Calculated maximum shift of a host atom, density of states near the Fermi level and defect formation energy for point defects in crystals that contain nitrogen

Calculated with PBE in VASP 6.6.1: maximum shift of a host atom, density of states near the Fermi level and defect formation energy of 19 point defects in crystals that contain nitrogen.

| crystal | crystal structure | defect | max. shift of a host atom (Å) | DOS within 0.4 eV of the Fermi level (states/eV per atom) | defect formation energy (eV) |
|---|---|---|---|---|---|
| Ga4PN3 | P3m1 | N vacancy (site 2 of 3), cell of 31 atoms | 0.22 | 0.1 | 2.954 |
| In2AsN | R3m | As vacancy, cell of 27 atoms | 0.45 | 0.1 | −0.037 |
| NbN | Amm2 | N vacancy, −0.75% biaxial strain in the (11-20) plane, cell of 31 atoms | 0.02 | 0.2 | 1.967 |
| Hf4TiCN4 | R3m | C-on-N antisite (site 4 of 4), cell of 30 atoms | 0.03 | 0.3 | 1.310 |
| TaMoN2 | P6_3/mmc | Ta-on-Mo antisite, cell of 32 atoms | 0.02 | 0.3 | −1.220 |
| HfTiCN | P4/mmm | N vacancy, +0.5% biaxial strain in the (001) plane, cell of 31 atoms | 0.12 | 0.3 | 3.462 |
| TiMoN2 | P-6m2 | Mo-on-Ti antisite, cell of 36 atoms | 0.02 | 0.3 | 1.951 |
| ScTiN2 | Pmmn | N vacancy (next to 4 Sc and 2 Ti), cell of 31 atoms | 0.11 | 0.3 | 3.205 |
| AlWCN | P3m1 | W vacancy, cell of 35 atoms | 0.20 | 0.3 | 2.248 |
| HfTi4C2N3 | Cm | N vacancy (site 1 of 3), cell of 29 atoms | 0.13 | 0.3 | 2.594 |
| ZrNbN2 | P-3m1 | N vacancy (next to 6 Zr), cell of 31 atoms | 0.03 | 0.3 | 3.388 |
| HfNbCN | P4/mmm | Nb-on-Hf antisite, cell of 32 atoms | 0.03 | 0.4 | 1.216 |
| WMoN2 | P3m1 | W vacancy (site 1 of 2), cell of 31 atoms | 0.20 | 0.4 | 0.081 |
| TiTaCN | R3m | N vacancy, cell of 27 atoms | 0.09 | 0.4 | 1.891 |
| Ta6CN2 | P-31m | Ta vacancy, cell of 26 atoms | 0.15 | 0.4 | 3.312 |
| ZrHfTiN3 | P3m1 | N vacancy (next to 3 Ti and 3 Zr), cell of 23 atoms | 0.10 | 0.4 | 2.813 |
| ZrTiN2 | P4/mmm | H interstitial, cell of 33 atoms | 0.20 | 0.4 | 1.750 |
| HfTi3CN3 | P4/mmm | C vacancy, cell of 31 atoms | 0.11 | 0.4 | 0.891 |
| ZrTiNbN3 | Imm2 | N vacancy (site 1 of 3), cell of 29 atoms | 0.08 | 0.4 | 2.392 |

Averaged over the 4 crystals that contain niobium, the maximum shift of a host atom comes to 0.04 Å. Over the others it comes to 0.14 Å. Across these crystals, defect formation energy does not follow maximum shift of a host atom in any clear way. Neutral defects only. Exchanged atoms come from or go to the pure elements.